# Computed mean nearest-neighbour distance and minimum direct gap for films with (001) faces

Listed below are 14 films with (001) faces with their mean nearest-neighbour distance and minimum direct gap, each worked out in SIESTA 5.4.2 with PBEsol.

| crystal | crystal structure | film | mean nearest-neighbour distance (Å) | minimum direct gap (eV) |
|---|---|---|---|---|
| CsClO4(001) | F-43m | 12.1 Å | 1.7774 | 5.4 |
| ScTaO4(001) | P2/c | 5.1 Å | 1.8930 | 2.9 |
| Ta2O5(001) | C2/m | 6.9 Å | 1.9072 | 2.5 |
| NaIO4(001) | I4_1/a | 5.9 Å | 1.9348 | 1.9 |
| CsReO4(001) | I4_1/amd | 14.7 Å | 1.9556 | 4.1 |
| LaNbO4(001) | I4_1/a | 8.8 Å | 1.9592 | 3.8 |
| LiGaO2(001) | I4_1/amd | 6.4 Å | 1.9909 | 1.7 |
| SnO2(001) | rutile | 8.0 Å | 2.0354 | 0.3 |
| ZnO(001) | rock salt | 8.5 Å | 2.1164 | 2.4 |
| Ba2TiO4(001) | I4/mmm | 6.7 Å | 2.1957 | 1.9 |
| NaF(001) | rock salt | 6.9 Å | 2.3146 | 6.0 |
| PbF2(001) | P4_12_12 | 12.1 Å | 2.3722 | 4.1 |
| AgCl(001) | rock salt | 21.8 Å | 2.7109 | 2.3 |
| BaSe(001) | rock salt | 16.4 Å | 3.2361 | 2.1 |

The minimum direct gap does not follow the mean nearest-neighbour distance in any obvious way across this set of crystals. The minimum direct gap ranges from 0.3 eV for SnO2(001) up to 6.0 eV for NaF(001). With mean nearest-neighbour distance values of 1.9556 Å and 1.9909 Å, CsReO4(001) and LiGaO2(001) are hard to tell apart, but their minimum direct gap of 4.1 eV and 1.7 eV sets them clearly apart.